This table covers 12 crystals that contain oxygen. For each one it gives the maximum zone-centre phonon frequency without LO shift, minimum optical phonon frequency and longitudinal speed of sound. We calculated these with MACE-MPA-0+D3(BJ), using MACE.

| crystal | structure | max. phonon at Γ, no LO shift (cm⁻¹) | min. optical phonon at Γ (cm⁻¹) | longitudinal speed of sound (km/s) |
|---|---|---|---|---|
| MgGeO3 | R32 | 685.23 | 206.94 | 7.872 |
| TiO2 | I4_1/amd | 565.73 | 112.10 | 8.158 |
| NaTaSO2 | P4/mmm | 496.75 | -93.31 | 6.576 |
| Sr4Sb2O | I4/mmm | 281.76 | 64.75 | 4.132 |
| HfTeO4 | Cmmm | 659.41 | -214.47 | 5.880 |
| AlInO3 | R3c | 673.04 | 140.22 | 7.022 |
| KLaHf2O6 | Pmm2 | 782.23 | 39.63 | 5.930 |
| La2TiPbO6 | R-3 | 631.23 | 67.50 | 4.726 |
| K3Ca2SbO6 | Fddd | 580.91 | 83.75 | 6.103 |
| Ba2ZrPbO6 | Fm-3m | 729.60 | -112.77 | 5.671 |
| Mg2TiSiO6 | Cm | 893.38 | 136.91 | 8.205 |
| ScGa2InO6 | P-3m1 | 653.00 | 94.73 | 6.925 |

- There is a trend in the table. Crystals with a higher minimum optical phonon frequency tend to have a higher longitudinal speed of sound.
- The trend does not hold for Sr4Sb2O and HfTeO4. Sr4Sb2O has a minimum optical phonon frequency of 64.75 cm⁻¹ and HfTeO4 one of -214.47 cm⁻¹. Still, the longitudinal speed of sound of Sr4Sb2O is lower: 4.132 km/s against 5.880 km/s.
- La2TiPbO6 and NaTaSO2 are also an exception. La2TiPbO6 has the higher minimum optical phonon frequency (67.50 cm⁻¹ against -93.31 cm⁻¹), but its longitudinal speed of sound is lower (4.726 km/s against 6.576 km/s).

A negative value in this table marks an imaginary phonon frequency. If one appears, the structure is not stable in this form.